This table holds the surface energy and mean nearest-neighbour distance of 12 films that contain zinc. The numbers come from MACE-MPA-0 calculations run in MACE.

```
crystal            crystal structure    film  surface energy (J/m²)  mean nearest-neighbour distance (Å)
SrHfZn2(110)                  P4/mmm   9.8 Å                    0.7                                 2.92
MgZn3Cd2S6(10-10)               P31m  17.6 Å                    0.3                                 2.38
MgZn2CdO4(010)                  Amm2  11.8 Å                    2.0                                 1.97
Na2Zn(101)                    I4/mcm   9.0 Å                    0.2                                 2.95
ZnS(110)                 zinc blende   5.7 Å                    0.5                                 2.31
ZnSnN2(11-20)                  P-6m2   3.6 Å                    1.1                                 2.09
ZnGeN2(100)                   Pna2_1  13.6 Å                    1.5                                 1.89
K2Zn6O7(110)                P4_2/mnm   7.7 Å                    0.8                                 2.03
MgZnCdO3(100)                   Imm2   6.7 Å                    1.0                                 1.98
ZnCd2SeS2(100)                  Imm2   4.1 Å                    0.2                                 2.38
MgZn3O4(11-20)                  P3m1   8.1 Å                    1.0                                 1.95
Mg2Zn(001)                      C2/m   7.1 Å                    0.7                                 2.79
```

Compare the surface energy and mean nearest-neighbour distance columns. Mostly, where the surface energy is higher, the mean nearest-neighbour distance is smaller. Take SrHfZn2(110) and MgZn3Cd2S6(10-10). The surface energy of SrHfZn2(110) is higher (0.7 J/m² vs. 0.3 J/m²), but its mean nearest-neighbour distance is larger (2.92 Å vs. 2.38 Å). This goes against the trend. Take the 3 crystals that contain sulfur. On average, their surface energy is 0.3 J/m². The other crystals average 1.0 J/m².